The band gaps given below for 10 crystals that contain oxygen were obtained from LDA calculations performed with Quantum ESPRESSO. All calculations used structures that had been relaxed beforehand with r2SCAN. Unlike the other columns, the mean atomic mass is obtained from the formula alone and not from the calculations.

```
crystal              mean atomic mass (u)  band gap (eV)
V2Zn3O8 (Cmce)                       32.8            2.6
KBaV2O6 (Fm-3m)                      37.4            0.0
YInCd2O5 (P6_3/mmc)                  56.5            0.9
Ba2NbFeO6 (Fm-3m)                    51.9            0.0
Y2Ti2O7 (Fd-3m)                      35.0            2.8
ZnH2SO5 (P-1)                        19.9            4.4
HfAl2PbO6 (P4/mmm)                   53.6            2.2
InBO3 (R-3c)                         34.7            2.8
SnSiO4 (Cmmm)                        35.1            2.2
Hf2TiNbO8 (Cmm2)                     52.1            0.0
```

Crystals with a larger band gap generally have a lower mean atomic mass, although the trend is not without exceptions. The trend does not hold for HfAl2PbO6 and KBaV2O6. The band gap is larger for HfAl2PbO6 (2.2 eV) than for KBaV2O6 (0.0 eV), but the mean atomic mass of HfAl2PbO6, 53.6 u, is higher than the 37.4 u of KBaV2O6.

As is usual for LDA, the calculated band gaps are expected to be smaller than those obtained from measurement. Calculations of this kind do not show whether all of these crystals can be made, and some of them exist only on paper.